# Calculated transverse speed of sound and Young's modulus of crystals that contain tellurium

Calculations with r2SCAN+rVV10 in the unnamed code give the transverse speed of sound and Young's modulus of the 15 crystals that contain tellurium collected in the table.

```
crystal    structure  transverse speed of sound (km/s)  Young's modulus (GPa)
Cd2TeSe         P3m1                              1.53                     37
Sn3TeSeS        P3m1                              1.73                     46
Ga2Te2S           Cc                              1.78                     40
PbTe       rock salt                              1.83                     68
TaCu3Te4       P-43m                              1.87                     62
SnPb3Te4       Pm-3m                              1.91                     70
Ge7SnTe4          Cm                              1.92                     51
Pb3TeSeS        P3m1                              1.92                     75
SnPbTe2       P4/mmm                              2.00                     72
Sn3PbTe4       Pm-3m                              2.10                     75
GeTe             R3m                              2.16                     68
Zn2TeSe         P3m1                              2.18                     69
SnTe       rock salt                              2.22                     78
VTe2            Pa-3                              2.60                    108
Sr2CuTeO6       I4/m                              3.05                    152
```

Looking down the column for transverse speed of sound, we find the highest value for Sr2CuTeO6 (3.05 km/s) and the lowest for Cd2TeSe (1.53 km/s). As a rule, though not always, the crystals whose Young's modulus is higher are also those whose transverse speed of sound is higher.

Not every pair fits, however. For Pb3TeSeS and GeTe the Young's modulus is 75 GPa and 68 GPa, and the transverse speed of sound is 1.92 km/s and 2.16 km/s, so the higher Young's modulus here goes with the lower transverse speed of sound. Likewise, PbTe and Ge7SnTe4 do not follow the pattern. The Young's modulus of PbTe is higher than that of Ge7SnTe4 (68 GPa and 51 GPa respectively), whereas its transverse speed of sound is lower (1.83 km/s against 1.92 km/s).